**Crystals that contain aluminium, calculated band gap and volume per atom**

The table lists band gap and volume per atom for 11 crystals that contain aluminium. All values were calculated with WC in SIESTA 5.4.2.

```
crystal             band gap (eV)  volume per atom (Å³)
Al3Ag (Cu3Au type)           0.00                 16.60
Al4CdNi (R-3m)               0.00                 17.76
ScAlIn2O6 (R3)               2.66                 11.46
ScAlGaInN4 (P2/m)            0.72                 10.55
AlAs (rock salt)             0.00                 18.49
Al4B4Sb5As3 (P3m1)           0.00                 21.47
ScAlGa2O6 (R3)               3.89                  9.95
AlAgPtRu2 (I4mm)             0.00                 14.53
AlCu4 (R-3m)                 0.00                 12.08
AlCu (R-3m)                  0.00                 13.38
Al2NiCuRu2 (P4mm)            0.00                 12.61
```

Where the band gap is larger, the volume per atom is mostly smaller. ScAlIn2O6 and ScAlGaInN4 go against this tendency. ScAlIn2O6 has the larger band gap of the two (2.66 eV against 0.72 eV). Yet its volume per atom is larger: 11.46 Å³ against 10.55 Å³.